**Calculated substitution energy and maximum gap near the Fermi level of point defects in crystals that contain aluminium**

The values of substitution energy and maximum gap near the Fermi level in this table are calculated, not measured. They come from PBE runs in CP2K 2026.2 for 12 point defects in crystals that contain aluminium.

\begin{tabular}{lrrrr}
\hline
crystal & crystal structure & defect & substitution energy (eV) & max. gap near the Fermi level (eV) \\
\hline
Al2O3 & R-3c & Cl-doped, cell of 40 atoms & 9.1 & 5.15 \\
AlBO3 & R-3c & Pb-doped, cell of 40 atoms & 7.0 & 3.94 \\
Al3GaO6 & R3 & Hg-doped, cell of 40 atoms & 6.5 & 3.14 \\
AlGaO3 & R3c & Cd-doped, cell of 40 atoms & 4.3 & 3.08 \\
AlGa2InO6 & R3 & Zn-doped, cell of 40 atoms & 5.6 & 2.12 \\
ZnAl2O4 & spinel & Pb-doped, cell of 28 atoms & 8.0 & 1.63 \\
Al3GaIn2N6 & Cm & Ge-doped, cell of 36 atoms & 3.7 & 1.23 \\
AlInO3 & Cm & Si-doped, cell of 30 atoms & 1.9 & 1.20 \\
InAlN2 & Cm & Pb-doped, cell of 36 atoms & 5.3 & 0.71 \\
Al3GaSb2P2 & P-4m2 & Sn-doped, cell of 32 atoms & 2.1 & 0.60 \\
Sc3AlN4 & Pm-3m & S-doped, cell of 32 atoms & 2.0 & 0.39 \\
RbLaAl2As2 & Pm & Sb-doped, cell of 24 atoms & 0.4 & 0.30 \\
\hline
\end{tabular}

The substitution energy ranges from 0.4 eV for Sb-doped RbLaAl2As2 to 9.1 eV for Cl-doped Al2O3. A larger maximum gap near the Fermi level usually goes with a higher substitution energy here. This is a tendency, not a strict rule. Hg-doped Al3GaO6 and Pb-doped ZnAl2O4 do not fit the tendency. The maximum gap near the Fermi level is 3.14 eV for Hg-doped Al3GaO6 and 1.63 eV for Pb-doped ZnAl2O4. The substitution energy is 6.5 eV for Hg-doped Al3GaO6 and 8.0 eV for Pb-doped ZnAl2O4, so the substitution energy of Hg-doped Al3GaO6 is lower. One more exception comes from Ge-doped Al3GaIn2N6 and Pb-doped InAlN2. Although the maximum gap near the Fermi level of Ge-doped Al3GaIn2N6 is larger at 1.23 eV, compared with 0.71 eV for Pb-doped InAlN2, the substitution energy of Ge-doped Al3GaIn2N6 is lower at 3.7 eV, compared with 5.3 eV for Pb-doped InAlN2. Split the table into the 7 crystals that contain oxygen and the rest. The mean substitution energy is 6.1 eV for the first group and 2.7 eV for the second.

The energies given are for neutral defects. Atoms are taken from or returned to the pure elements.